### Calculated density and mean nearest-neighbour distance for crystals of space group I-4m2 that contain nitrogen

The density and mean nearest-neighbour distance tabulated here were calculated for 12 crystals of space group I-4m2 that contain nitrogen. The calculations used GFN1-xTB and were run in tblite. The column for mean atomic mass follows from each formula alone and is independent of the calculations.

<table>
<tr><th>crystal</th><th>density (g/cm³)</th><th>mean atomic mass (u)</th><th>mean nearest-neighbour distance (Å)</th></tr>
<tr><td>In5As4N</td><td>5.9</td><td>88.78</td><td>2.5105</td></tr>
<tr><td>B3AsN2</td><td>4.5</td><td>22.56</td><td>1.7113</td></tr>
<tr><td>B7PN6</td><td>3.4</td><td>13.62</td><td>1.6145</td></tr>
<tr><td>AlGa4As4N</td><td>4.9</td><td>61.96</td><td>2.3599</td></tr>
<tr><td>B7As2N5</td><td>4.4</td><td>21.11</td><td>1.6904</td></tr>
<tr><td>Ti4CN</td><td>4.8</td><td>36.25</td><td>2.0966</td></tr>
<tr><td>B7SbN6</td><td>4.5</td><td>20.11</td><td>1.6474</td></tr>
<tr><td>B7P2N5</td><td>3.3</td><td>14.83</td><td>1.6663</td></tr>
<tr><td>B3PN2</td><td>3.2</td><td>15.24</td><td>1.6835</td></tr>
<tr><td>B7AsN6</td><td>3.9</td><td>16.76</td><td>1.6271</td></tr>
<tr><td>Al3Ga2As4N</td><td>4.5</td><td>53.41</td><td>2.3178</td></tr>
<tr><td>B7Sb2N5</td><td>4.9</td><td>27.80</td><td>1.6878</td></tr>
</table>

The mean atomic mass and the density broadly rise together: entries whose mean atomic mass is higher mostly have a density that is higher too. One departure from the trend involves B3PN2 and B7PN6. The mean atomic mass is 15.24 u for B3PN2 and 13.62 u for B7PN6, whereas the density is 3.2 g/cm³ and 3.4 g/cm³ respectively, so the density of B3PN2 is lower despite its higher mean atomic mass.

Although its atoms are heavier, B3PN2 is the less dense of the two because they take up more room, 7.8 Å³ per atom against 6.7 Å³ for B7PN6. The density increases steadily through the series B7PN6 3.4 g/cm³, B7AsN6 3.9 g/cm³, B7SbN6 4.5 g/cm³, which differs only in one element taken from successive rows of the same group. Among the crystals that contain phosphorus, 3 in all, the mean density comes to 3.3 g/cm³, whereas the other entries give a mean of 4.7 g/cm³.